Calculated density and volume per atom for crystals that contain cobalt

For 10 crystals that contain cobalt, the density and volume per atom were calculated with PET-OMat-S, using UPET 0.3.1, and are collected in the following table. The column with the mean atomic mass is given by the formula alone and is not a calculated result.

<table>
<tr><th>crystal</th><th>density (g/cm³)</th><th>volume per atom (Å³)</th><th>mean atomic mass (u)</th></tr>
<tr><td>MnFeCo2B2 (Fmm2)</td><td>7.876</td><td>8.794</td><td>42</td></tr>
<tr><td>Al2CoCu (P-6m2)</td><td>5.638</td><td>12.992</td><td>44</td></tr>
<tr><td>Al2CoCu2 (R3m)</td><td>6.112</td><td>13.041</td><td>48</td></tr>
<tr><td>AlFeCo2 (Heusler)</td><td>7.229</td><td>11.525</td><td>50</td></tr>
<tr><td>Mn2Al3InCo2 (Fmmm)</td><td>6.658</td><td>13.203</td><td>53</td></tr>
<tr><td>Fe3Co2 (C2/m)</td><td>8.267</td><td>11.466</td><td>57</td></tr>
<tr><td>CoPtSi4 (R-3m)</td><td>7.011</td><td>14.463</td><td>61</td></tr>
<tr><td>MnCo2Sn (Heusler)</td><td>9.019</td><td>13.418</td><td>73</td></tr>
<tr><td>TiCoPt2Si4 (Pm)</td><td>8.643</td><td>14.632</td><td>76</td></tr>
<tr><td>TaCoRhRu (Pmmm)</td><td>13.248</td><td>13.909</td><td>111</td></tr>
</table>

The density ranges from 5.638 g/cm³ for Al2CoCu to 13.248 g/cm³ for TaCoRhRu. A tendency can be seen for the density to be higher where the mean atomic mass is higher.

This does not hold for Mn2Al3InCo2 and MnFeCo2B2. The mean atomic mass of Mn2Al3InCo2 is higher (53 u against 42 u), but its density is lower, at 6.658 g/cm³ against 7.876 g/cm³. That Mn2Al3InCo2 is less dense than MnFeCo2B2, despite its heavier atoms, follows from the room they take up: 13.203 Å³ per atom, compared with 8.794 Å³. Density equals mean atomic mass divided by volume per atom, and the difference in volume is the larger effect here. The 4 crystals that contain aluminium have a mean density of 6.409 g/cm³, and the others one of 9.011 g/cm³.